## Summary of extinction coefficient at 193 nm and onset of strong absorption for crystals that contain aluminium

Below are 14 crystals that contain aluminium. Their extinction coefficient at 193 nm and onset of strong absorption were calculated using r2SCAN (shifted to the HSE06 gap) as implemented in VASP 6.6.1.

```json
[
  {"crystal": "Al7InN8", "structure": "P-3m1", "extinction coefficient at 193 nm": 0.161, "onset of absorption above 10 per μm (eV)": 6.385},
  {"crystal": "LaAlO3", "structure": "R-3c", "extinction coefficient at 193 nm": 0.269, "onset of absorption above 10 per μm (eV)": 6.219},
  {"crystal": "TaNbAl2O8", "structure": "P2", "extinction coefficient at 193 nm": 0.894, "onset of absorption above 10 per μm (eV)": 5.308},
  {"crystal": "AlCuS2", "structure": "P1", "extinction coefficient at 193 nm": 1.012, "onset of absorption above 10 per μm (eV)": 3.617},
  {"crystal": "AlGa4In3N8", "structure": "Pm", "extinction coefficient at 193 nm": 1.067, "onset of absorption above 10 per μm (eV)": 3.271},
  {"crystal": "Al6AsN5", "structure": "P31m", "extinction coefficient at 193 nm": 1.323, "onset of absorption above 10 per μm (eV)": 4.978},
  {"crystal": "AlAgO2", "structure": "R-3m", "extinction coefficient at 193 nm": 1.732, "onset of absorption above 10 per μm (eV)": 4.260},
  {"crystal": "TaAlPb2O6", "structure": "P4/mmm", "extinction coefficient at 193 nm": 2.029, "onset of absorption above 10 per μm (eV)": 4.400},
  {"crystal": "AlGa7C6", "structure": "Pm", "extinction coefficient at 193 nm": 2.148, "onset of absorption above 10 per μm (eV)": 3.274},
  {"crystal": "Al3Ga5C6", "structure": "Pm", "extinction coefficient at 193 nm": 2.153, "onset of absorption above 10 per μm (eV)": 3.584},
  {"crystal": "Al4C3", "structure": "R-3m", "extinction coefficient at 193 nm": 2.267, "onset of absorption above 10 per μm (eV)": 4.227},
  {"crystal": "Al3GaC3", "structure": "Pm", "extinction coefficient at 193 nm": 2.316, "onset of absorption above 10 per μm (eV)": 4.080},
  {"crystal": "AlGa4In3As8", "structure": "Pm", "extinction coefficient at 193 nm": 2.851, "onset of absorption above 10 per μm (eV)": 2.512},
  {"crystal": "AlGa4In3P8", "structure": "Pm", "extinction coefficient at 193 nm": 2.967, "onset of absorption above 10 per μm (eV)": 3.202}
]
```

Of these crystals, Al7InN8 has the highest onset of strong absorption, at 6.385 eV, whilst AlGa4In3As8 has the lowest onset of strong absorption, at 2.512 eV. The extinction coefficient at 193 nm generally runs against the onset of strong absorption: where one is higher, the other is usually lower. The tendency does not hold for Al4C3 against AlGa4In3N8: the onset of strong absorption is higher for Al4C3 (4.227 eV against 3.271 eV), whereas its extinction coefficient at 193 nm is higher (2.267 against 1.067). Some of these crystals exist only on paper, and calculations of this sort do not show which of them can be made.